### Static permittivity, maximum zone-centre phonon frequency without LO shift and refractive index of crystals that contain nitrogen

This table holds calculated values of the static permittivity, maximum zone-centre phonon frequency without LO shift and refractive index for 13 crystals that contain nitrogen. The calculations were done in the unnamed plane-wave code at the r2SCAN level. These calculations are silent on whether the crystals can be made in practice. Several of them may exist only on paper.

```
crystal,static relative permittivity,"max. phonon at Γ, no LO shift (cm⁻¹)",long-wavelength refractive index
Si5GeN8 (Pm),8,1059.5,2.0
Si9Ge3N16 (P1),8,1032.9,2.0
Al4CN2O (I-42m),9,838.6,2.2
AlGa5N6 (R3),10,705.5,2.3
Al3GaIn2N6 (P3m1),10,830.0,2.3
ScAl2N3 (P6_3mc),10,840.3,2.2
InAlN2 (P-4m2),10,647.6,2.4
SiGe5N8 (I-4),11,886.5,2.3
ScAlIn2N4 (P-42m),11,656.7,2.5
Y2Sc3GaN6 (R3),29,655.0,2.5
Th2SeN2 (I4/mmm),48,567.7,2.8
ScAlN2 (C2/m),48,783.8,2.7
YScGaN3 (P3m1),50,642.3,2.9
```

There is a general tendency for the maximum zone-centre phonon frequency without LO shift to be lower in crystals whose refractive index is higher. An exception appears with ScAlN2 and InAlN2. The maximum zone-centre phonon frequency without LO shift of ScAlN2 is higher (783.8 cm⁻¹, against 647.6 cm⁻¹ for InAlN2), even though ScAlN2 has the higher refractive index (2.7, against 2.4). For the maximum zone-centre phonon frequency without LO shift, the two extremes are Si5GeN8, at 1059.5 cm⁻¹, and Th2SeN2, at 567.7 cm⁻¹.